The Fermi velocity, net spin moment per atom and density of crystals that contain copper

For 11 crystals that contain copper, the Fermi velocity, net spin moment per atom and density were calculated with PBE, using VASP, and are collected in the table below.

```
crystal           mean Fermi velocity (×10⁵ m/s)  net moment per atom (μB)  density (g/cm³)
CoNi2Cu (F-43m)                            1.876                      0.67             8.86
Co3Cu (I4/mmm)                             2.456                      1.27             8.93
TiCu (Pmma)                                2.605                      0.19             6.43
NiCuPt2 (P-6m2)                            2.670                      0.27            15.35
CoCuAuPt (Pmm2)                            2.805                      0.57            14.96
EuCu (CsCl type)                           2.990                      3.55             7.55
Al2CoCu (R3m)                              3.190                      0.24             5.44
CoCuPt2 (P-6m2)                            3.536                      0.58            15.38
FeCu3 (Fm-3m)                              4.268                      0.72             8.46
AlInCoCu (P4mm)                            6.220                      0.14             7.61
MnCuTe2 (R-3m)                             7.162                      1.01             7.00
```

The density does not rise or fall with the net spin moment per atom in any consistent manner here. Of the crystals in the table, EuCu has the largest net spin moment per atom (3.55 μB) and AlInCoCu has the smallest net spin moment per atom (0.14 μB).